**Sheets that contain selenium: energy above the bulk and band gap**

Values of energy above the bulk and band gap for 8 sheets that contain selenium are given below. They were calculated with VASP at the PBE+D3(BJ) level.

```
crystal	form	energy above the bulk (J/m²)	band gap (eV)
Sb4SeS5	single layer	0.36	0.7
Zr2TeSeS2	3 layers	0.45	0.0
HfPtSe3S	4 layers	0.51	0.3
Bi2SeS2	single layer	0.36	1.0
ZrHf2TaSe8	single layer	0.48	0.0
Pt3SeS5	single layer	0.58	1.8
NbSbSe4	single layer	0.45	0.0
GaTlSeS	3 layers	0.35	0.0
```

We find no clear trend of the energy above the bulk with the band gap in this set.